### Calculated band gaps for crystals that contain tellurium

Calculated band gaps of 11 crystals that contain tellurium. Method PBE, program PySCF. The mean atomic mass is not calculated but taken from the formula.

\begin{tabular}{lrrr}
\hline
crystal & structure & band gap (eV) & mean atomic mass (u) \\
\hline
MnTe & NiAs type & 0.00 & 91.27 \\
EuTe & rock salt & 0.21 & 139.78 \\
TaCu2AgTe2S2 & P2 & 1.34 & 91.90 \\
WTeSe6 & R-3 & 0.00 & 98.16 \\
Fe2TeSe & P-6m2 & 0.00 & 79.57 \\
Na2Te & antifluorite & 1.90 & 57.86 \\
Sn2TeS & Pm & 0.26 & 99.27 \\
AlInTe3 & P6\_3/mmc & 0.00 & 104.92 \\
InTe & Pnnm & 0.29 & 121.21 \\
GaAgTeSe & P4/mmm & 0.00 & 96.04 \\
GeTe & rock salt & 0.33 & 100.11 \\
\hline
\end{tabular}

Despite close mean atomic mass values of 91.27 u and 91.90 u, MnTe and TaCu2AgTe2S2 differ clearly in band gap: 0.00 eV and 1.34 eV. Mean atomic mass and band gap show no clear relation in this table.